18 films with (110) faces with their surface energy and density of states near the Fermi level, calculated with PBEsol in Quantum ESPRESSO.

| crystal | crystal structure | film | surface energy (J/m²) | DOS within 0.2 eV of the Fermi level (states/eV per atom) |
|---|---|---|---|---|
| MoB4(110) | Immm | 5.1 Å | 2.317 | 0.39 |
| BaHg(110) | CsCl type | 8.7 Å | 0.494 | 0.88 |
| ScAg(110) | CsCl type | 14.4 Å | 1.294 | 1.01 |
| AlGaNiRu(110) | P4mm | 4.2 Å | 2.054 | 0.84 |
| W(110) | bcc | 8.9 Å | 3.593 | 0.71 |
| ScTaGa2As2(110) | F222 | 8.8 Å | 0.857 | 0.30 |
| MgRh(110) | CsCl type | 10.9 Å | 1.752 | 0.82 |
| Fe3Si(110) | Fm-3m | 3.9 Å | 2.574 | 1.07 |
| MnAl2Cu(110) | P4/mmm | 5.9 Å | 1.712 | 0.55 |
| VRuSi(110) | half-Heusler | 10.0 Å | 2.067 | 1.11 |
| NiCu2Pt(110) | Pmm2 | 8.5 Å | 1.837 | 1.12 |
| Ti2VN3(110) | I4/mmm | 8.3 Å | 1.386 | 0.59 |
| Rh(110) | fcc | 8.0 Å | 2.867 | 1.61 |
| AlRu(110) | CsCl type | 16.8 Å | 2.571 | 0.88 |
| Al4CoPtRu2(110) | P4/mmm | 10.5 Å | 2.203 | 0.61 |
| Cu(110) | fcc | 13.9 Å | 1.905 | 0.29 |
| ZrC(110) | rock salt | 6.6 Å | 3.412 | 0.25 |
| WP2(110) | C2/m | 8.7 Å | 1.598 | 0.48 |

Density of states near the Fermi level and surface energy show no clear relation in this table. Of all entries, W(110) has the highest surface energy and BaHg(110) the lowest surface energy, with 3.593 J/m² and 0.494 J/m².